Table of minimum direct gaps for crystals that contain tantalum

This table covers 9 crystals that contain tantalum. Their minimum direct gaps were calculated with MS2 using VASP 6.6.1. The geometries used here come from an earlier relaxation with PBEsol. Unlike the other columns, the mean atomic mass requires no calculation beyond the formula.

```
crystal             mean atomic mass (u)  minimum direct gap (eV)
TaNO (C2/m)                           70                     2.62
LaTaO4 (P2_1)                         64                     2.74
Ba2TaAlO6 (P4/mmm)                    58                     1.45
YTaO4 (P2_1)                          56                     3.49
TaSbO5 (I4mm)                         55                     2.29
ScTaO4 (P2_1)                         48                     3.40
ScTaO4 (P-4m2)                        48                     3.05
LaMg2TaO6 (R-3)                       46                     4.55
Mg4Ta2O9 (P-3c1)                      40                     4.50
```

Of the crystals listed, LaMg2TaO6 has the largest minimum direct gap, 4.55 eV, and Ba2TaAlO6 the smallest, 1.45 eV. A larger minimum direct gap goes, on the whole, with a lower mean atomic mass.

TaNO runs against this tendency: its minimum direct gap of 2.62 eV is larger than that of Ba2TaAlO6 (1.45 eV), yet its mean atomic mass, 70 u, is higher than the 58 u of Ba2TaAlO6. A further exception is LaTaO4: its minimum direct gap of 2.74 eV is larger than the 2.29 eV of TaSbO5, yet its mean atomic mass of 64 u is higher than that of TaSbO5 (55 u). Replacing one element by the next in its group gives no steady trend in minimum direct gap: ScTaO4 (P2_1) 3.40 eV, YTaO4 3.49 eV, LaTaO4 2.74 eV.